Here we look at 10 crystals that contain phosphorus. Their minimum direct gap, effective hole mass and effective electron mass, given in the table, come from calculations with mTASK carried out in VASP. The crystal structures used here had been relaxed beforehand with another method, r2SCAN.

| crystal | minimum direct gap (eV) | hole mass (mₑ) | electron mass (mₑ) |
|---|---|---|---|
| HfRhP (half-Heusler) | 1.8 | 0.264 | 0.30 |
| CaMg2PN (P4/mmm) | 1.7 | 0.310 | 0.19 |
| Al2InAsP2 (I-4m2) | 2.9 | 0.319 | 0.34 |
| Al3B2As2P3 (R3m) | 1.4 | 0.360 | 0.25 |
| B3SbAsP (P3m1) | 1.9 | 0.204 | 0.30 |
| Al6SbAs4P (P3m1) | 2.1 | 0.306 | 0.37 |
| AlGa2As2P (P3m1) | 2.2 | 0.203 | 0.12 |
| In3Sb2P (Imm2) | 0.5 | 0.080 | 0.04 |
| Al3SbAsP (P3m1) | 2.3 | 0.284 | 0.32 |
| CdSnP2 (P-4m2) | 1.0 | 0.201 | 0.10 |

The minimum direct gap and the effective electron mass tend to rise together: where the minimum direct gap is larger, the effective electron mass is usually larger too. AlGa2As2P and HfRhP go against this tendency. AlGa2As2P has the larger minimum direct gap (2.2 eV against 1.8 eV), yet its effective electron mass is smaller: 0.12 mₑ against 0.30 mₑ.

If we split the table, the 6 crystals that contain arsenic come to a mean minimum direct gap of 2.1 eV, and the remaining ones to 1.2 eV. Of all the crystals in the table, Al2InAsP2 has the largest minimum direct gap, 2.9 eV, and In3Sb2P the smallest, 0.5 eV.